Minimum optical phonon frequency, refractive index and static permittivity across crystals that contain titanium, computed values

Each of the 8 crystals that contain titanium in the table was calculated with r2SCAN in the unnamed code, and the columns give the minimum optical phonon frequency, refractive index and static permittivity that came out.

<table>
<tr><th>crystal</th><th>structure</th><th>min. optical phonon at Γ (cm⁻¹)</th><th>long-wavelength refractive index</th><th>static relative permittivity</th></tr>
<tr><td>CaTiO3</td><td>R-3</td><td>190.1</td><td>2.087</td><td>18.09</td></tr>
<tr><td>TiO2</td><td>Pbcn</td><td>147.7</td><td>2.587</td><td>64.61</td></tr>
<tr><td>ZrTiCo2As2</td><td>P-4m2</td><td>141.5</td><td>4.179</td><td>27.79</td></tr>
<tr><td>Zr2HfTiO8</td><td>I-42m</td><td>105.2</td><td>2.271</td><td>35.87</td></tr>
<tr><td>Hf3TiO8</td><td>P-43m</td><td>101.1</td><td>2.252</td><td>29.39</td></tr>
<tr><td>PbTiO3</td><td>P4mm</td><td>98.8</td><td>2.437</td><td>39.97</td></tr>
<tr><td>TiSi2O6</td><td>C2</td><td>89.4</td><td>1.664</td><td>5.41</td></tr>
<tr><td>Sr4TiSnO8</td><td>C2/m</td><td>49.6</td><td>2.001</td><td>24.79</td></tr>
</table>

Most crystals with a higher static permittivity also show a higher refractive index, but this holds as a tendency rather than a rule. An example that breaks the trend is Zr2HfTiO8, which has a higher static permittivity than ZrTiCo2As2 (35.87 and 27.79) but a refractive index that is lower (2.271 and 4.179). The highest static permittivity belongs to TiO2 (64.61), the lowest static permittivity to TiSi2O6 (5.41).